Calculations with vdW-DF2, run in VASP, supplied the volume per atom and density of the 10 crystals of two elements collected in the table below. The mean atomic mass does not come from the calculations at all but simply from the composition in the formula.

```
crystal     structure  mean atomic mass (u)  volume per atom (Å³)  density (g/cm³)
MgO2             Pa-3                  18.8                  9.97              3.1
SnS2        CdI2 type                  60.9                 25.55              4.0
Li2Se    antifluorite                  31.0                 18.83              2.7
BaO2           I4/mmm                  56.4                 18.25              5.1
HfS2        CdI2 type                  80.9                 24.47              5.5
Cu2O            Pn-3m                  47.7                 14.36              5.5
GaP       zinc blende                  50.3                 22.28              3.8
TiC           WC type                  29.9                 11.38              4.4
BN        zinc blende                  12.4                  6.11              3.4
BN                R3m                  12.4                  9.44              2.2
```

The largest volume per atom in the table belongs to SnS2, at 25.55 Å³, while BN (zinc blende) sits at the other end with 6.11 Å³. There is a general trend linking the two properties. Crystals whose mean atomic mass is higher mostly have a volume per atom that is larger too. The trend does not always hold. BaO2 has a higher mean atomic mass than Li2Se (56.4 u against 31.0 u), yet its volume per atom is smaller: 18.25 Å³ compared with 18.83 Å³.